## Calculation of maximum atomic spin moment, change in volume per atom and distance to the site's neighbours for point defects in crystals that contain zinc

The maximum atomic spin moment, change in volume per atom and distance to the site's neighbours of 8 point defects in crystals that contain zinc have been calculated with PBEsol, using VASP 6.6.1. The results are collected in the following table.

```
crystal     crystal structure                     defect  max. spin moment of an atom (μB)  change in volume (%)  mean distance to neighbours (Å)
MnZn                CsCl type                   6.25% Ni                             2.880                 -0.79                             2.50
Y4MgZnS8                F-43m                    6.25% P                             0.281                  0.37                             2.34
MgZnSn4O10               Amm2                       5% N                             0.353                  0.24                             2.13
Zn3CdO4                  Amm2                   8.33% Cu                             0.562                 -0.12                             2.00
MgZn3O4                    Pm                    12.5% N                             0.351                  0.24                             1.96
ZnCr2O4                spinel  N-doped, cell of 28 atoms                             2.821                 -0.44                             1.92
Na2Zn2O3             P4_32_12  N-doped, cell of 28 atoms                             0.494                  0.50                             1.89
ZnSiO3                    R3m                    8.33% N                             0.466                  0.07                             1.81
```

For MnZn with 6.25% Ni a maximum atomic spin moment of 2.880 μB was obtained, the largest in the set, and for Y4MgZnS8 with 6.25% P one of 0.281 μB, the smallest. Crystals with a larger maximum atomic spin moment tend to have a smaller change in volume per atom.

This tendency is not followed by N-doped Na2Zn2O3 and MgZn3O4 with 12.5% N. Although N-doped Na2Zn2O3 has the larger maximum atomic spin moment (0.494 μB, compared with 0.351 μB for MgZn3O4 with 12.5% N), its change in volume per atom of 0.50 % is larger than the 0.24 % of MgZn3O4 with 12.5% N. A mean maximum atomic spin moment of 0.328 μB is found for the 3 crystals that contain magnesium, compared with 1.445 μB for the rest.